The table lists maximum shift of a host atom, outward shift of the neighbours and defect formation energy for 13 point defects in crystals that contain tungsten, calculated with PBEsol in VASP 6.6.1.

| crystal | crystal structure | defect | max. shift of a host atom (Å) | mean outward shift of neighbours (Å) | defect formation energy (eV) |
|---|---|---|---|---|---|
| W2MoN3 | R32 | Mo vacancy, cell of 23 atoms | 0.06 | 0.03 | −1.43 |
| TaWC2 | P-6m2 | Ta-on-W antisite, cell of 32 atoms | 0.02 | 0.02 | −1.12 |
| WMo3N4 | P-3m1 | Mo-on-W antisite, cell of 32 atoms | 0.01 | 0.01 | −0.57 |
| Re2W | P-3m1 | W-on-Re antisite (next to 9 Re and 3 W), cell of 24 atoms | 0.03 | 0.02 | 0.53 |
| W2MoSi6 | C222 | W-on-Mo antisite, cell of 36 atoms | 0.01 | 0.00 | 0.61 |
| WMoN2 | P6_3/mmc | W vacancy, cell of 31 atoms | 0.19 | 0.03 | 0.63 |
| TaW2N3 | R32 | N vacancy, cell of 23 atoms | 0.06 | −0.01 | 1.32 |
| TaWMoN3 | R3 | Mo-on-Ta antisite, cell of 24 atoms | 0.04 | 0.02 | 1.61 |
| WMo3 | R-3m | Mo vacancy, cell of 31 atoms | 0.03 | −0.01 | 3.03 |
| WSiGe | Cmmm | Si-on-W antisite (next to 4 Ge and 6 Si), cell of 36 atoms | 0.06 | 0.04 | 4.06 |
| Cr3WO8 | Cmmm | O vacancy (site 1 of 3), cell of 23 atoms | 0.16 | 0.10 | 4.45 |
| WMoSi4 | C2/m | Si-on-W antisite, cell of 36 atoms | 0.05 | 0.03 | 4.80 |
| ReWO6 | P4/mmm | W vacancy, cell of 31 atoms | 0.09 | 0.06 | 15.68 |

In most pairs of crystals, the one with the larger outward shift of the neighbours also has the larger maximum shift of a host atom. The tendency does not hold for the Ta-on-W antisite in TaWC2 and the N vacancy in TaW2N3. Despite a larger outward shift of the neighbours (0.02 Å against −0.01 Å), the Ta-on-W antisite in TaWC2 has a smaller maximum shift of a host atom, 0.02 Å against 0.06 Å.